The transverse speed of sound and mean nearest-neighbour distance of crystals of space group C2/m that contain germanium

The values in the table are the transverse speed of sound and mean nearest-neighbour distance of 9 crystals of space group C2/m that contain germanium, each calculated with PET-MAD-S 1.6 in UPET.

| crystal | transverse speed of sound (km/s) | mean nearest-neighbour distance (Å) |
|---|---|---|
| Hf2SiGeO8 | 4.20 | 1.86 |
| HfGeN2 | 3.05 | 2.01 |
| Ge4Te3Se | 2.47 | 2.91 |
| SiGePb2O8 | 3.19 | 1.88 |
| SiGeSn2O8 | 4.49 | 1.86 |
| Ge6TeSe5 | 2.37 | 2.65 |
| Ti2SiGe | 2.73 | 2.60 |
| Ge4Sn3Te7 | 2.08 | 2.99 |
| ReGe2 | 2.72 | 2.55 |

Among these crystals, SiGeSn2O8 had the highest transverse speed of sound, at 4.49 km/s, and Ge4Sn3Te7 the lowest, at 2.08 km/s. Broadly, the crystals with the larger mean nearest-neighbour distances were those with the lower transverse speeds of sound. One exception was Ge4Te3Se compared with Ge6TeSe5. Its mean nearest-neighbour distance was larger, at 2.91 Å versus 2.65 Å, but its transverse speed of sound, at 2.47 km/s, was higher than the 2.37 km/s of Ge6TeSe5. For the 3 crystals that contain oxygen, the average transverse speed of sound was 3.96 km/s. The remaining crystals averaged 2.57 km/s. Hf2SiGeO8 and SiGePb2O8 had nearly the same mean nearest-neighbour distance, 1.86 Å and 1.88 Å, but clearly different transverse speeds of sound: 4.20 km/s and 3.19 km/s.